Listed here are 6 zinc vacancies together with their outward shift of the neighbours and maximum shift of a host atom, each calculated with r2SCAN+rVV10 in the unnamed code.

| crystal | crystal structure | defect | mean outward shift of neighbours (Å) | max. shift of a host atom (Å) |
|---|---|---|---|---|
| MgZn2Cd2Te5 | R3m | Zn vacancy (site 1 of 2), cell of 29 atoms | −0.08 | 0.21 |
| Zn2SeS | P3m1 | Zn vacancy (site 4 of 6), cell of 47 atoms | −0.07 | 0.23 |
| ZnHgSeS | P3m1 | Zn vacancy (next to 3 S and 1 Se), cell of 31 atoms | −0.01 | 0.17 |
| Zn2SiO4 | I-42d | Zn vacancy, cell of 27 atoms | 0.09 | 0.11 |
| Mg6Zn2BN | P4/mmm | Zn vacancy, cell of 39 atoms | 0.11 | 0.18 |
| ZnO | P4_2/mnm | Zn vacancy, +3% biaxial strain in the (001) plane, cell of 31 atoms | 0.26 | 0.36 |

For these crystals, knowing the maximum shift of a host atom gives little indication of the outward shift of the neighbours. The largest outward shift of the neighbours in the table belongs to the Zn vacancy in ZnO, at 0.26 Å. The smallest belongs to the Zn vacancy in MgZn2Cd2Te5, at −0.08 Å.